Formation energy and mean nearest-neighbour distance across crystals of space group P3m1 that contain tin

Values for formation energy and mean nearest-neighbour distance of 14 crystals of space group P3m1 that contain tin come from PET-MAD-S 1.6 calculations run in UPET. The mean atomic mass column is taken from the formula, not calculated.

| crystal | formation energy (eV/atom) | mean atomic mass (u) | mean nearest-neighbour distance (Å) |
|---|---|---|---|
| TiSi4SnC4 | 0.2150 | 32.70 | 1.9713 |
| Si6GeSn | 0.0962 | 44.98 | 2.3944 |
| Si4GeSn | 0.1034 | 50.61 | 2.4149 |
| Ti2GeSnC2 | 0.1155 | 51.85 | 2.1203 |
| Ge7Sn | 0.0412 | 78.39 | 2.4870 |
| GeSn2C | 0.6230 | 80.52 | 2.3130 |
| Ge2Sn3C | 0.4768 | 85.57 | 2.4221 |
| CuAg2Sn | 0.2052 | 99.50 | 2.7470 |
| AgPdSnSb | −0.2110 | 113.69 | 2.7462 |
| SiSnPb | 0.3405 | 118.00 | 2.6978 |
| CuAuPdSn2 | −0.1646 | 120.87 | 2.6882 |
| AuPd2Sn2 | −0.3528 | 129.45 | 2.7091 |
| InAgAuSn | −0.0857 | 134.59 | 2.8136 |
| AuPt3Sn2Bi2 | −0.3306 | 179.70 | 2.7583 |

The mean nearest-neighbour distance ranges from 1.9713 Å for TiSi4SnC4 to 2.8136 Å for InAgAuSn. A higher mean atomic mass usually goes with a larger mean nearest-neighbour distance. Compare CuAuPdSn2 and CuAg2Sn: the mean atomic mass of CuAuPdSn2 is higher (120.87 u against 99.50 u), while its mean nearest-neighbour distance is smaller (2.6882 Å against 2.7470 Å). A further case is Ti2GeSnC2, whose mean atomic mass of 51.85 u is higher than the 44.98 u of Si6GeSn, even though its mean nearest-neighbour distance of 2.1203 Å is smaller than the 2.3944 Å of Si6GeSn.